## Data for elemental crystals: density, c-axis Drude plasma energy, Fermi velocity and volume per atom

Listed below are 6 elemental crystals with their density, c-axis Drude plasma energy, Fermi velocity and volume per atom. All values were computed with PW91 using SIESTA 5.4.2.

```json
[
  {"crystal": "Na", "structure": "hcp", "density (g/cm³)": 1.044, "c-axis Drude plasma energy (eV)": 6.226, "mean Fermi velocity (×10⁵ m/s)": 11.05, "volume per atom (Å³)": 36.6},
  {"crystal": "Al", "structure": "I4_1/amd", "density (g/cm³)": 2.293, "c-axis Drude plasma energy (eV)": 13.063, "mean Fermi velocity (×10⁵ m/s)": 13.61, "volume per atom (Å³)": 19.5},
  {"crystal": "Si", "structure": "I4_1/amd", "density (g/cm³)": 2.976, "c-axis Drude plasma energy (eV)": 10.542, "mean Fermi velocity (×10⁵ m/s)": 12.66, "volume per atom (Å³)": 15.7},
  {"crystal": "Zn", "structure": "hcp", "density (g/cm³)": 7.499, "c-axis Drude plasma energy (eV)": 10.448, "mean Fermi velocity (×10⁵ m/s)": 14.69, "volume per atom (Å³)": 14.5},
  {"crystal": "Cd", "structure": "hcp", "density (g/cm³)": 8.434, "c-axis Drude plasma energy (eV)": 8.719, "mean Fermi velocity (×10⁵ m/s)": 12.14, "volume per atom (Å³)": 22.1},
  {"crystal": "Tc", "structure": "hcp", "density (g/cm³)": 11.152, "c-axis Drude plasma energy (eV)": 9.063, "mean Fermi velocity (×10⁵ m/s)": 5.05, "volume per atom (Å³)": 14.6}
]
```

Al has the highest c-axis Drude plasma energy in the table, 13.063 eV. The lowest is that of Na, 6.226 eV. The table shows a broad positive relation between Fermi velocity and c-axis Drude plasma energy: a higher Fermi velocity usually accompanies a higher c-axis Drude plasma energy. Counter to this, Na combines a higher Fermi velocity than Tc (11.05 ×10⁵ m/s against 5.05 ×10⁵ m/s) with a lower c-axis Drude plasma energy (6.226 eV against 9.063 eV).